# Values of minimum direct gap, mean nearest-neighbour distance and energy above the bulk in a set of sheets that contain selenium

The table lists the minimum direct gap, mean nearest-neighbour distance and energy above the bulk of 10 sheets that contain selenium, calculated with PBE+D3(BJ) in the unnamed plane-wave code.

| crystal | form | minimum direct gap (eV) | mean nearest-neighbour distance (Å) | energy above the bulk (J/m²) |
|---|---|---|---|---|
| In6Se5S | single layer | 1.7 | 2.6300 | 0.308 |
| GeSn2Se6 | single layer | 0.8 | 2.6187 | 0.361 |
| Bi4SeS5 | 2 layers | 0.6 | 2.7851 | 0.365 |
| Sn4Se5S3 | 2 layers | 0.9 | 2.6503 | 0.374 |
| SnSe2 | 2 layers | 0.9 | 2.7290 | 0.374 |
| Sn4Se7S | 2 layers | 0.7 | 2.6904 | 0.379 |
| BiSbSe3 | 3 layers | 0.3 | 2.8626 | 0.416 |
| Hf2Se3S | 2 layers | 0.5 | 2.6144 | 0.438 |
| Zr3HfSe8 | 3 layers | 0.3 | 2.6778 | 0.468 |
| TiPtSnSe6 | single layer | 0.5 | 2.5475 | 0.499 |

Across the table, a higher energy above the bulk generally occurs with a smaller minimum direct gap. TiPtSnSe6 runs against this trend: its energy above the bulk is higher than that of BiSbSe3 (0.499 J/m² against 0.416 J/m²), yet its minimum direct gap is larger (0.5 eV against 0.3 eV).